Table of maximum zone-centre phonon frequency without LO shift and density for crystals that contain palladium

With rVV10 in VASP 6.6.1, we calculate the maximum zone-centre phonon frequency without LO shift and density of 7 crystals that contain palladium and list them below.

```
crystal           max. phonon at Γ, no LO shift (cm⁻¹)  density (g/cm³)
PdTe2 (Pa-3)                                    144.40            7.700
PdSn (NiAs type)                                196.76            8.774
MgPd (CsCl type)                                231.42            6.631
ZrPdS4 (P2/m)                                   320.63            4.313
PdSeS (Pca2_1)                                  343.14            5.638
PdSeS (P2_1/c)                                  399.57            5.650
PdS2 (Pbca)                                     437.46            4.777
```

The maximum zone-centre phonon frequency without LO shift and the density mostly move in opposite directions in this table. Compare PdSeS (P2_1/c) and ZrPdS4. The maximum zone-centre phonon frequency without LO shift of PdSeS (P2_1/c) is higher, 399.57 cm⁻¹ against 320.63 cm⁻¹, but its density is higher: 5.650 g/cm³ against 4.313 g/cm³.

The density ranges from 4.313 g/cm³ for ZrPdS4 to 8.774 g/cm³ for PdSn. If we take the 4 crystals that contain sulfur, their density averages 5.095 g/cm³. The rest average 7.702 g/cm³.